### Table of Poisson's ratio and elastic constant C44 for crystals that contain indium

For 9 crystals that contain indium, we calculated the Poisson's ratio and elastic constant C44 with SevenNet-l3i5+D3(BJ) in SevenNet, and the results are listed in the table. Unlike the other columns, the mean atomic mass needs no calculation, since the formula alone fixes it.

```
crystal             Poisson's ratio  C44 (GPa)  mean atomic mass (u)
Ga3In2N5 (R3m)                 0.31       52.8                 50.88
GaInTe2 (P-6m2)                0.32        6.9                109.94
InAs (wurtzite)                0.33       18.7                 94.87
ScIn3O6 (R3)                   0.33       62.9                 48.54
ScInO3 (R3m)                   0.34       52.8                 41.55
NbInSiGeO8 (I-4m2)             0.34       58.6                 36.37
GaIn3Te2Se2 (P3m1)             0.34        5.4                103.42
InCu2BSe4 (I-4)                0.36       26.3                 71.08
AgInTe2 (I-42d)                0.39       12.6                119.47
```

Of all the crystals listed, ScIn3O6 has the highest elastic constant C44 (62.9 GPa) and GaIn3Te2Se2 the lowest (5.4 GPa). Here mean atomic mass and elastic constant C44 tend to go in opposite directions: where the mean atomic mass is higher, the elastic constant C44 is mostly lower. A counterexample is AgInTe2, which has a higher mean atomic mass than GaIn3Te2Se2 (119.47 u against 103.42 u) and still an elastic constant C44 that is higher (12.6 GPa against 5.4 GPa).

Calculations of this kind do not show whether all of these crystals can be made. Some of them exist only on paper.